# Computed effective electron mass, density and effective hole mass of selected crystals that contain oxygen

Below are the effective electron mass, density and effective hole mass of 10 crystals that contain oxygen. The values are results of AM05 calculations carried out with VASP.

\begin{tabular}{lrrrr}
\hline
crystal & structure & electron mass (mₑ) & density (g/cm³) & hole mass (mₑ) \\
\hline
ZrHfSn2O8 & Pmm2 & 0.91 & 4.3 & 4.738 \\
HfSnO4 & Pmma & 0.83 & 4.9 & 3.844 \\
Si3GeO8 & C2 & 0.67 & 2.6 & 2.463 \\
NaNb2HO6 & R3 & 1.03 & 4.2 & 2.080 \\
Nb2O5 & C2/m & 0.60 & 4.5 & 1.970 \\
Ta2Pb2O7 & Fd-3m & 0.99 & 9.6 & 1.953 \\
TiSiO4 & Cmmm & 0.83 & 4.2 & 1.829 \\
HfSiGe2O8 & Cmmm & 0.33 & 6.7 & 1.723 \\
Sr3Ti2O7 & I4/mmm & 0.58 & 5.1 & 1.374 \\
Ba2TiPbO6 & P4/mmm & 0.29 & 7.4 & 1.252 \\
\hline
\end{tabular}

There is a tendency for the effective electron mass to be larger in crystals whose effective hole mass is larger. This does not hold for Si3GeO8 and Ta2Pb2O7: Si3GeO8 has the larger effective hole mass of the two, 2.463 mₑ compared with 1.953 mₑ, while its effective electron mass of 0.67 mₑ is smaller than the 0.99 mₑ of Ta2Pb2O7. Nb2O5 and Ta2Pb2O7 have nearly the same effective hole mass (1.970 mₑ and 1.953 mₑ) but clearly different effective electron masses (0.60 mₑ and 0.99 mₑ). Whether all of these crystals can actually be made is not shown by such calculations. Several exist only on paper.